The following table summarises calculated gap between filled and empty levels, maximum shift of a host atom and outward shift of the neighbours for 12 point defects in crystals that contain sulfur, obtained with PBEsol in the unnamed plane-wave code.

| crystal | crystal structure | defect | gap between filled and empty levels (eV) | max. shift of a host atom (Å) | mean outward shift of neighbours (Å) |
|---|---|---|---|---|---|
| Sr2MgB2S6 | C2/m | S vacancy (3-fold site), cell of 32 atoms | 0.5 | 0.704 | 0.019 |
| Sn3Pb3SeS5 | Cm | S-on-Pb antisite (next to 6 S), cell of 36 atoms | 0.0 | 0.620 | 0.177 |
| Mg2TeS | P3m1 | S vacancy, cell of 35 atoms | 1.5 | 0.525 | −0.113 |
| Cd4PbS5 | C2/m | S vacancy (next to 6 Cd), cell of 29 atoms | 0.5 | 0.498 | −0.270 |
| CaSO4 | Pmn2_1 | Ca vacancy, cell of 23 atoms | 0.0 | 0.435 | 0.016 |
| Zn2Cd3Te3S2 | R3m | S-on-Te antisite (next to 4 Cd), cell of 30 atoms | 0.0 | 0.319 | −0.226 |
| TiSnS4 | Imma | Sn-on-Ti antisite, cell of 36 atoms | 0.1 | 0.304 | 0.123 |
| Pb3Te2S | I4/mmm | Pb vacancy (next to 4 S and 2 Te), cell of 29 atoms | 0.0 | 0.292 | 0.179 |
| Sn3Se5S | – | Se vacancy (site 2 of 5), sheet, cell of 26 atoms | 0.1 | 0.254 | 0.206 |
| PdSnS | Pca2_1 | Sn-on-Pd antisite, cell of 24 atoms | 0.0 | 0.206 | 0.145 |
| PtS | P4_2/mmc | S vacancy, −0.75% biaxial strain in the (001) plane, cell of 31 atoms | 0.6 | 0.135 | −0.133 |
| NaCrS2 | R-3m | S vacancy, cell of 27 atoms | 0.2 | 0.046 | 0.035 |

The maximum shift of a host atom ranges from 0.046 Å for the S vacancy in NaCrS2 to 0.704 Å for the S vacancy in Sr2MgB2S6. No clear relation between the outward shift of the neighbours and the maximum shift of a host atom is apparent in this table. Comparing the S-on-Pb antisite in Sn3Pb3SeS5 with the Pb vacancy in Pb3Te2S is instructive here: their outward shift of the neighbours differs only slightly, 0.177 Å against 0.179 Å, while their maximum shift of a host atom is clearly different, 0.620 Å against 0.292 Å.